Calculated with PBEsol in the unnamed code, the gap between filled and empty levels and maximum shift of a host atom of 8 silicon interstitials are summarized in the following table.

| crystal | crystal structure | defect | gap between filled and empty levels (eV) | max. shift of a host atom (Å) |
|---|---|---|---|---|
| YScSi2O7 | C2/m | Si interstitial, cell of 45 atoms | 1.5 | 0.921 |
| SiGeO4 | C222_1 | Si interstitial, cell of 25 atoms | 2.5 | 0.810 |
| Si2N2O | Cmc2_1 | Si interstitial, cell of 41 atoms | 2.3 | 0.598 |
| ZnCdSi2O6 | R3 | Si interstitial, cell of 41 atoms | 0.6 | 0.529 |
| ZrSiC2 | R3m | Si interstitial, cell of 65 atoms | 0.0 | 0.216 |
| SiGe | R3m | Si interstitial, +0.5% biaxial strain in the (0001) plane, cell of 33 atoms | 0.0 | 0.168 |
| Si4Ge | C2 | Si interstitial, cell of 31 atoms | 0.0 | 0.153 |
| Si2Ge | P-3m1 | Si interstitial, −1.2% biaxial strain in the (0001) plane, cell of 55 atoms | 0.0 | 0.109 |

A mean gap between filled and empty levels of 1.7 eV is found for the 4 crystals that contain oxygen, and one of 0.0 eV for all others. A larger gap between filled and empty levels is, for most entries, accompanied by a larger maximum shift of a host atom. One departure from this trend involves the Si interstitial in SiGeO4 and the Si interstitial in YScSi2O7: although the gap between filled and empty levels of the Si interstitial in SiGeO4 is larger (2.5 eV versus 1.5 eV), its maximum shift of a host atom, 0.810 Å, is smaller than that of the Si interstitial in YScSi2O7, 0.921 Å.